**Results for crystals that contain gallium: volume per atom, formation energy and effective hole mass**

The table lists the volume per atom, formation energy and effective hole mass of 6 crystals that contain gallium, calculated with PBEsol in GPAW.

\begin{tabular}{lrrrr}
\hline
crystal & structure & volume per atom (Å³) & formation energy (eV/atom) & hole mass (mₑ) \\
\hline
Sr2CaGa3Sn3H3 & R3 & 20.8 & -0.48 & 0.1 \\
AlGaInAs3 & Fdd2 & 24.5 & -0.30 & 0.1 \\
AlGaInAs3 & P1 & 24.5 & -0.30 & 0.1 \\
GaInSeS & Pmn2\_1 & 22.6 & -0.51 & 0.4 \\
LiGaSeS & P2/c & 17.6 & -0.86 & 0.5 \\
ScAl2GaO6 & P-3m1 & 10.0 & -2.88 & 0.8 \\
\hline
\end{tabular}

The formation energy and the effective hole mass tend to move in opposite directions. Where the formation energy is higher, the effective hole mass is mostly smaller. For the 3 crystals that contain indium, the mean formation energy is -0.37 eV/atom, compared with -1.41 eV/atom for the others.